# Exercise: maximum zone-centre phonon frequency without LO shift, volume per atom, density and minimum optical phonon frequency for a set of crystals that contain sodium

We calculated the maximum zone-centre phonon frequency without LO shift, volume per atom, density and minimum optical phonon frequency for 6 crystals that contain sodium with PBE+U in SIESTA. The results are given in the table.

```
crystal,structure,"max. phonon at Γ, no LO shift (cm⁻¹)",volume per atom (Å³),density (g/cm³),min. optical phonon at Γ (cm⁻¹)
Na2LiFeF6,P-3m1,670.22,13.054,2.83,-141.3
Cs2NaBiF6,Fm-3m,451.62,19.788,5.13,-43.2
Cs2NaFeF6,Fm-3m,463.91,16.973,4.49,79.0
NaAuO2,C2/m,544.17,14.133,7.40,125.0
NaNiO2,C2/m,583.41,10.283,4.59,188.9
NaCoO2,R-3m,585.36,9.709,4.87,204.8
```

Reading down the column, we found the largest volume per atom for Cs2NaBiF6 (19.788 Å³) and the smallest volume per atom for NaCoO2 (9.709 Å³). The table showed a tendency for the volume per atom to be smaller in crystals whose maximum zone-centre phonon frequency without LO shift was higher.

One exception was Na2LiFeF6. Its maximum zone-centre phonon frequency without LO shift of 670.22 cm⁻¹ was higher than the 583.41 cm⁻¹ of NaNiO2, but its volume per atom of 13.054 Å³ was larger than the 10.283 Å³ of NaNiO2. Taking only the 3 crystals that contain oxygen, we obtained a mean volume per atom of 11.375 Å³, compared with 16.605 Å³ for all others. Where the table listed a negative phonon frequency, that frequency was in fact imaginary, and so the structure was not stable in the form that was computed.